For 11 crystals that contain tungsten, the longitudinal speed of sound, formation energy, bulk modulus and Poisson's ratio were calculated with PET-OMat-S using UPET 0.3.1, and the table gives the results.

```
crystal           longitudinal speed of sound (km/s)  formation energy (eV/atom)  bulk modulus (GPa)  Poisson's ratio
TiWC (Pna2_1)                                   5.98                       -0.48               245.1            0.316
TiNi2W (P4/mmm)                                 5.11                       -0.13               191.2            0.337
Hf2TaNbWC5 (Cm)                                 6.39                       -0.63               280.5            0.241
WMoSi4 (P2_1/m)                                 7.28                       -0.41               208.7            0.194
WSiC2 (R3m)                                     6.21                        0.27               216.2            0.336
TaW6Mo (R-3m)                                   5.02                       -0.06               276.9            0.306
NbW (Cmmm)                                      4.82                       -0.03               230.0            0.377
TaWMo3 (Cm)                                     5.39                       -0.07               248.9            0.318
Ag3W5 (C2/m)                                    4.08                        0.64               205.0            0.407
NbV3W2C3 (R3)                                   6.38                       -0.38               247.4            0.295
TiWSi2Ge2 (F222)                                6.25                       -0.27               167.7            0.226
```

As the formation energy increases, the longitudinal speed of sound mostly decreases. WSiC2 and TiNi2W run against this tendency: WSiC2 has the higher formation energy (0.27 eV/atom against -0.13 eV/atom), yet its longitudinal speed of sound is higher, 6.21 km/s against 5.11 km/s. NbV3W2C3 and TiWC form a further exception. The formation energy of NbV3W2C3, -0.38 eV/atom, is higher than the -0.48 eV/atom of TiWC, but its longitudinal speed of sound, 6.38 km/s, is higher than the 5.98 km/s of TiWC. The highest formation energy in the table belongs to Ag3W5, at 0.64 eV/atom, and the lowest to Hf2TaNbWC5, at -0.63 eV/atom.